## Results for crystals that contain tantalum: volume per atom and density

The table that follows gives calculated values of volume per atom and density for 11 crystals that contain tantalum. All calculations were run in SIESTA with PBE.

| crystal | structure | volume per atom (Å³) | density (g/cm³) |
|---|---|---|---|
| Ta2O5 | Pbam | 17.4 | 6.03 |
| TaAlO4 | Cmc2_1 | 12.2 | 6.15 |
| TiTa2CrO8 | Imm2 | 11.3 | 7.23 |
| TaTeS | F-43m | 25.0 | 7.55 |
| Ti2TaPd3Si3 | Amm2 | 15.1 | 8.29 |
| TaWSi4 | F222 | 14.3 | 9.23 |
| TiTaC | R3m | 13.6 | 9.78 |
| TiTaCo6 | P4/mmm | 11.8 | 10.29 |
| Zr2TaWN2 | P4mm | 14.9 | 10.67 |
| TaGe | NiAs type | 17.1 | 12.29 |
| TaW6 | C2/m | 16.4 | 18.56 |

In this set, knowing the density of a crystal says little about its volume per atom. Density is the mean atomic mass divided by the volume per atom. With the mass in u and the volume in Å³, multiplying by 1.6605 gives g/cm³. The largest volume per atom in the table, 25.0 Å³, belongs to TaTeS, whereas TiTa2CrO8 has the smallest, 11.3 Å³.